This memo covers 9 crystals that contain tellurium. For each one the table gives elastic constant C12, band gap and mean nearest-neighbour distance, as calculated with r2SCAN in the unnamed plane-wave code.

| crystal | C12 (GPa) | band gap (eV) | mean nearest-neighbour distance (Å) |
|---|---|---|---|
| GaAg2BTe4 (I-4) | 41.04 | 1.1 | 2.46 |
| PtTeS (F-43m) | 38.89 | 0.8 | 2.50 |
| MgZn5Te5S (P3m1) | 36.51 | 1.1 | 2.58 |
| MgGaInTe4 (I-4) | 21.02 | 1.8 | 2.69 |
| MgTe (R3m) | 30.30 | 3.1 | 2.80 |
| MgCdTe2 (P-4m2) | 22.43 | 2.0 | 2.81 |
| MgTe (rock salt) | 27.62 | 1.0 | 2.97 |
| Na3TlTe3 (Pm-3m) | 10.68 | 0.0 | 3.13 |
| GePb4Te5 (R-3m) | 17.92 | 0.9 | 3.19 |

In most cases a larger mean nearest-neighbour distance goes along with a lower elastic constant C12. Compare MgTe (rock salt) with MgGaInTe4: MgTe (rock salt) has the larger mean nearest-neighbour distance, 2.97 Å against 2.69 Å, and still its elastic constant C12 is higher, 27.62 GPa against 21.02 GPa. For elastic constant C12, the range runs from 10.68 GPa for Na3TlTe3 up to 41.04 GPa for GaAg2BTe4.

One caveat: not all of these crystals are known to be makeable, and calculations of this kind do not settle that. Some are paper-only.